**Data on density, formation energy and mean nearest-neighbour distance for crystals of space group P-3m1**

Calculations with r2SCAN in VASP 6.6.1 supplied the density, formation energy and mean nearest-neighbour distance shown here for 8 crystals of space group P-3m1. The mean atomic mass needs no calculation beyond the formula itself.

| crystal | density (g/cm³) | formation energy (eV/atom) | mean nearest-neighbour distance (Å) | mean atomic mass (u) |
|---|---|---|---|---|
| In2Cu9Sn | 9.14 | 0.035 | 2.6873 | 77 |
| In6Au2Sn | 8.56 | -0.191 | 2.8667 | 134 |
| Ti3Be2Ga | 4.68 | -0.233 | 2.5692 | 39 |
| AuPd5Sn6 | 9.69 | -0.436 | 2.7497 | 120 |
| Cd2TeSe | 7.01 | -0.503 | 2.9243 | 108 |
| HfW2MoN4 | 13.87 | -0.636 | 2.1975 | 87 |
| K3NaTe2O8 | 3.59 | -1.559 | 2.0351 | 37 |
| RbKZrF6 | 3.71 | -3.684 | 2.1927 | 37 |

Mean atomic mass and density tend to rise together here: where the mean atomic mass is higher, the density is usually higher too. Consider In6Au2Sn and HfW2MoN4. Although the mean atomic mass of In6Au2Sn is higher (134 u against 87 u), its density is lower: 8.56 g/cm³ against 13.87 g/cm³. Volume per atom explains why In6Au2Sn is less dense than HfW2MoN4 although its atoms are heavier: 25.902 Å³ against 10.447 Å³. Density is mean atomic mass divided by this volume. Cd2TeSe is another exception: its mean atomic mass is higher than that of In2Cu9Sn (108 u vs. 77 u), yet its density is lower (7.01 g/cm³ vs. 9.14 g/cm³). Despite heavier atoms, Cd2TeSe is less dense than In2Cu9Sn. Its volume per atom is 25.537 Å³, against 13.927 Å³. Since density is mean atomic mass divided by volume per atom, this accounts for the difference. HfW2MoN4 has the highest density in the table, at 13.87 g/cm³, and K3NaTe2O8 the lowest, at 3.59 g/cm³.